Calculations with PBEsol in the unnamed plane-wave code supply the change in volume per atom, density of states near the Fermi level and distance to the site's neighbours of 9 tin-doped crystals, and these values make up the table below.

| crystal | crystal structure | defect | change in volume (%) | DOS within 0.4 eV of the Fermi level (states/eV per atom) | mean distance to neighbours (Å) |
|---|---|---|---|---|---|
| NiSi | P2_13 | Sn-doped, cell of 32 atoms | 2.790 | 0.37 | 2.553 |
| Al3Cu2 | P-3m1 | Sn-doped, cell of 30 atoms | 2.442 | 0.28 | 2.610 |
| Al3CoNi2 | P-3m1 | Sn-doped, cell of 36 atoms | 1.754 | 0.58 | 2.553 |
| GaFe3 | Cu3Au type | Sn-doped, −0.75% biaxial strain in the (001) plane, cell of 32 atoms | 1.520 | 0.63 | 2.612 |
| Ti2GaN | P6_3/mmc | Sn-doped, cell of 32 atoms | 1.239 | 0.44 | 2.900 |
| BaMg2Ge2 | I4/mmm | Sn-doped, cell of 25 atoms | 0.830 | 0.40 | 2.837 |
| InRh | CsCl type | Sn-doped, cell of 32 atoms | 0.148 | 0.54 | 2.725 |
| ThSb2 | Cmme | Sn-doped, +1.5% biaxial strain in the (110) plane, cell of 24 atoms | 0.060 | 0.52 | 3.250 |
| Mg6GaSb | Pmm2 | Sn-doped, cell of 32 atoms | -0.188 | 0.44 | 3.130 |

In most cases, the crystals whose change in volume per atom is larger are those whose distance to the site's neighbours is smaller. One exception is Sn-doped Ti2GaN. Its change in volume per atom of 1.239 % exceeds the 0.148 % of Sn-doped InRh, while its distance to the site's neighbours, at 2.900 Å, is larger than that of Sn-doped InRh, at 2.725 Å.